**Calculated mean nearest-neighbour distance and density of crystals of space group P-4m2**

We report the mean nearest-neighbour distance and density of 15 crystals of space group P-4m2, calculated at the PET-MAD-S 1.6 level with UPET 0.3.1. The mean atomic mass listed in the table is obtained from the composition alone and not from the calculations.

```
crystal      mean atomic mass (u)  mean nearest-neighbour distance (Å)  density (g/cm³)
NiPd2RuGe2                   86.3                                 2.42            9.939
AlGaBi2                     128.7                                 2.76            6.624
Y2TaNbO8                     48.3                                 2.01            5.459
Cd2PbP2                      98.8                                 2.78            7.042
ScGaN2                       35.7                                 2.01            4.592
Nb2CuAuSi4                   69.8                                 2.58            7.816
La3Sc3Zn2C2                  70.6                                 2.54            5.245
Si3Ge4Sn                     61.7                                 2.44            4.438
In2AsN                       79.6                                 2.33            6.211
NaYCdN2                      50.5                                 2.41            4.173
HfSnS4                       70.9                                 2.49            5.395
ZnSnP2                       61.5                                 2.42            4.503
AlGa2InSb4                   96.0                                 2.69            5.221
Mg2CuAuSn2                   91.1                                 2.70            7.204
WSiC2                        59.0                                 1.93            8.448
```

Across the table, the mean nearest-neighbour distance spans from 1.93 Å in WSiC2 up to 2.78 Å in Cd2PbP2. On the whole, the data show a positive tendency, with a larger mean nearest-neighbour distance mostly found alongside a higher mean atomic mass. One exception is NiPd2RuGe2 relative to Nb2CuAuSi4. The mean atomic mass is 86.3 u for NiPd2RuGe2 and 69.8 u for Nb2CuAuSi4, but the mean nearest-neighbour distance of NiPd2RuGe2, 2.42 Å, is smaller than the 2.58 Å of Nb2CuAuSi4.